## Results for crystals of space group Imm2: lattice thermal conductivity at 300 K and volume per atom

Here we report calculated lattice thermal conductivity at 300 K and volume per atom for 8 crystals of space group Imm2. All values come from PBEsol calculations run in VASP.

```json
[
  {"crystal": "Ga2InSb3", "lattice thermal conductivity at 300 K (W/(m K))": 13.06, "volume per atom (Å³)": 30.49},
  {"crystal": "AlGa2Sb3", "lattice thermal conductivity at 300 K (W/(m K))": 31.41, "volume per atom (Å³)": 28.82},
  {"crystal": "Cu2SnTe3", "lattice thermal conductivity at 300 K (W/(m K))": 7.68, "volume per atom (Å³)": 28.02},
  {"crystal": "Zn2CdSe2S", "lattice thermal conductivity at 300 K (W/(m K))": 9.21, "volume per atom (Å³)": 23.12},
  {"crystal": "Si9Pb", "lattice thermal conductivity at 300 K (W/(m K))": 24.58, "volume per atom (Å³)": 21.52},
  {"crystal": "Si9Sn", "lattice thermal conductivity at 300 K (W/(m K))": 33.27, "volume per atom (Å³)": 21.24},
  {"crystal": "Si9Ge", "lattice thermal conductivity at 300 K (W/(m K))": 49.51, "volume per atom (Å³)": 20.30},
  {"crystal": "AlGa2P3", "lattice thermal conductivity at 300 K (W/(m K))": 47.23, "volume per atom (Å³)": 20.22}
]
```

On the whole, the lattice thermal conductivity at 300 K falls as the volume per atom rises. Compare Ga2InSb3 and Cu2SnTe3. Ga2InSb3 has the larger volume per atom, 30.49 Å³ against 28.02 Å³, yet the lattice thermal conductivity at 300 K of Ga2InSb3, at 13.06 W/(m K), is higher than the 7.68 W/(m K) of Cu2SnTe3. The tendency also fails for AlGa2Sb3 compared with Zn2CdSe2S. The volume per atom of AlGa2Sb3 is larger (28.82 Å³ against 23.12 Å³), and yet its lattice thermal conductivity at 300 K is higher than that of Zn2CdSe2S (31.41 W/(m K) against 9.21 W/(m K)).